The band gaps of some crystals of three elements

We calculated the band gaps of 8 crystals of three elements with LDA. The calculations were run in VASP. The results are in the table. The crystal structures were relaxed with HSE06 before these calculations. The mean atomic mass is fixed by the formula. The calculations do not change it. Measured band gaps are usually larger than those calculated with LDA.

| crystal | structure | mean atomic mass (u) | band gap (eV) |
|---|---|---|---|
| SiGeO4 | F-43m | 27.5 | 4.303 |
| TaBiO4 | I4_1/amd | 75.7 | 2.765 |
| Ca2PN3 | Cmce | 25.5 | 2.504 |
| ScBN2 | P3m1 | 20.9 | 2.026 |
| SrNb6O16 | Amm2 | 39.2 | 1.710 |
| Sr2MgSb2 | Cmc2_1 | 88.6 | 0.831 |
| Mg3BN3 | P4/mmm | 18.0 | 0.290 |
| ScInSe2 | R3m | 79.4 | 0.000 |

SiGeO4 has the largest band gap in the table, at 4.303 eV. ScInSe2 has the smallest band gap, at 0.000 eV. In this table, the band gap and the mean atomic mass do not seem to be related. 3 crystals in the table contain oxygen. Their mean band gap is 2.926 eV. The other crystals have a mean band gap of 1.130 eV.